### Crystals of two elements: minimum optical phonon frequency and basal-plane Drude plasma energy

This table lists minimum optical phonon frequency and basal-plane Drude plasma energy for 10 crystals of two elements. All values were calculated with r2SCAN in the unnamed plane-wave code.

| crystal | min. optical phonon at Γ (cm⁻¹) | basal-plane Drude plasma energy (eV) |
|---|---|---|
| MgRu (WC type) | 153.78 | 5.891 |
| V2B (CdI2 type) | 244.93 | 4.974 |
| In3Ag2 (P-3m1) | 46.63 | 7.384 |
| TiCu (P4/nmm) | 180.50 | 4.616 |
| NbMo2 (CdI2 type) | 203.66 | 7.902 |
| NbN (NiAs type) | 175.12 | 2.895 |
| Al4Pt (I4/mmm) | 79.53 | 8.113 |
| NiS (NiAs type) | 99.67 | 3.808 |
| NbW4 (R-3m) | 163.89 | 6.973 |
| BaSi2 (CdI2 type) | 138.56 | 3.697 |

The basal-plane Drude plasma energy ranges from 2.895 eV for NbN to 8.113 eV for Al4Pt. The basal-plane Drude plasma energies and the minimum optical phonon frequencies in this table are not clearly related.